### Table of band gaps, crystals that contain selenium

For 17 crystals that contain selenium, the band gaps were calculated in GPAW 26.7.0 with LDA. The results are tabulated here. Structures: relaxed with HSE06+D3 before these calculations. Mean atomic mass: from the formula, not computed.

| crystal | structure | band gap (eV) | mean atomic mass (u) |
|---|---|---|---|
| H2SeC10O2F4 | P-1 | 3.0 | 16 |
| H4SeCN2 | Pmc2_1 | 2.8 | 15 |
| Se2C | P4_2/mnm | 2.5 | 57 |
| GeSeS | P2_1/c | 1.6 | 61 |
| Mg2AsPSe6 | R3 | 1.5 | 63 |
| GeSe2 | P2_1/c | 1.4 | 77 |
| MgAsSe3 | R-3 | 1.3 | 67 |
| Al2Se5 | C2/m | 1.1 | 64 |
| MoSe2 | R3m | 0.9 | 85 |
| Bi6Te3Se4S2 | Cm | 0.9 | 134 |
| Bi6Te3Se4S2 | P-1 | 0.9 | 134 |
| Bi6Te3Se4S2 | C2/m | 0.9 | 134 |
| GaSe | P-6m2 | 0.8 | 74 |
| Bi4Sb2Se3 | P-3m1 | 0.3 | 146 |
| Bi2Se2S | R-3m | 0.3 | 122 |
| Bi2TeSeS | C2/m | 0.3 | 131 |
| InSe | P6_3/mmc | 0.3 | 97 |

Averaged over the 3 crystals that contain carbon, the band gap is 2.8 eV. Averaged over the others, it is 0.9 eV. Where the band gap is larger, the mean atomic mass is usually lower. One case against the trend: for Bi6Te3Se4S2 (Cm) the band gap is 0.9 eV and the mean atomic mass is 134 u, for InSe the band gap is 0.3 eV and the mean atomic mass is 97 u. The larger band gap here comes with the higher mean atomic mass. Band gaps from LDA are typically underestimated relative to measurement.